Effective electron mass and band gap of crystals that contain scandium

For 12 crystals that contain scandium, the effective electron mass and band gap were calculated with PBEsol in SIESTA 5.4.2, and the table gathers the results. These calculations start from structures that had already been relaxed with r2SCAN.

| crystal | electron mass (mₑ) | band gap (eV) |
|---|---|---|
| ScInN2 (I4_1/amd) | 0.2 | 1.47 |
| ScAlO3 (R3c) | 2.7 | 4.64 |
| Ba2YScSe5 (Cmc2_1) | 0.5 | 1.51 |
| LuY2ScO6 (Cm) | 1.5 | 3.86 |
| ScTa2AlO8 (P2) | 1.9 | 3.41 |
| ScInN2 (P2/m) | 0.4 | 1.50 |
| ScAlIn2O6 (P-6m2) | 0.3 | 2.14 |
| LuScTa2O8 (P2) | 1.7 | 4.02 |
| K2ScBO4 (F-43m) | 0.5 | 2.89 |
| Sc2AlIn3N6 (P2/m) | 0.1 | 0.87 |
| Sc4In3N7 (C2/m) | 0.5 | 0.85 |
| ScAl2In3N6 (P2/m) | 0.2 | 0.95 |

Sc2AlIn3N6 has the smallest effective electron mass in the set, 0.1 mₑ, while that of ScAlO3 is the largest, at 2.7 mₑ. As a rule, though not without exceptions, the effective electron mass is larger where the band gap is larger. One pair that goes against it is ScInN2 (I4_1/amd) and Sc4In3N7. Although ScInN2 (I4_1/amd) has the larger band gap, 1.47 eV compared with 0.85 eV, its effective electron mass of 0.2 mₑ is smaller than the 0.5 mₑ of Sc4In3N7. Those that contain indium, 6 in all, reach a mean effective electron mass of 0.3 mₑ, while the remaining crystals average 1.5 mₑ.

PBEsol tends to give band gaps that are smaller than the measured values.